Listed here are 16 films with (0001) faces with their surface energy and mean nearest-neighbour distance. The values come from calculations with PET-OMat-S, run in UPET 0.3.1.

```
crystal         crystal structure    film  surface energy (J/m²)  mean nearest-neighbour distance (Å)
Fe3Re(0001)              P6_3/mmc   6.1 Å                   2.76                               2.4861
Co3W(0001)               P6_3/mmc   8.1 Å                   2.63                               2.4478
Ta2NbCo9(0001)              P-3m1  12.6 Å                   2.41                               2.5335
Co(0001)                      hcp  13.9 Å                   2.11                               2.4480
Ge3N4(0001)                P6_3/m   4.6 Å                   2.00                               1.8010
Al3Ni2(0001)                P-3m1  19.6 Å                   1.67                               2.4311
Ga3Ni2(0001)                P-3m1   9.9 Å                   1.36                               2.4516
Sc(0001)                      hcp  10.2 Å                   1.07                               3.1243
Cu3Sn(0001)              P6_3/mmc   8.6 Å                   0.96                               2.6307
In3Ni2(0001)                P-3m1  15.9 Å                   0.95                               2.6509
Lu(0001)                      hcp  16.4 Å                   0.87                               3.3663
Ag2Au(0001)             CdI2 type   7.2 Å                   0.80                               2.9376
LiAg2(0001)                 P-3m1  13.7 Å                   0.53                               2.7526
Li2AuP(0001)             P6_3/mmc  15.6 Å                   0.38                               2.5244
MgCd3(0001)              P6_3/mmc   5.1 Å                   0.38                               3.0872
Pb(0001)                      hcp  17.9 Å                   0.24                               3.4812
```

Fe3Re(0001) shows the highest surface energy in the table (2.76 J/m²), while Pb(0001) shows the lowest (0.24 J/m²). In most cases, a crystal whose mean nearest-neighbour distance is larger has a lower surface energy.

Sc(0001) runs against this tendency: its mean nearest-neighbour distance of 3.1243 Å is larger than that of Li2AuP(0001) (2.5244 Å), yet its surface energy, 1.07 J/m², is higher than the 0.38 J/m² of Li2AuP(0001). Averaged over the 3 crystals that contain cobalt, the surface energy is 2.38 J/m², against 1.07 J/m² for the rest. Similar mean nearest-neighbour distance does not imply similar surface energy: Fe3Re(0001) (2.4861 Å, 2.76 J/m²) and Li2AuP(0001) (2.5244 Å, 0.38 J/m²) show this.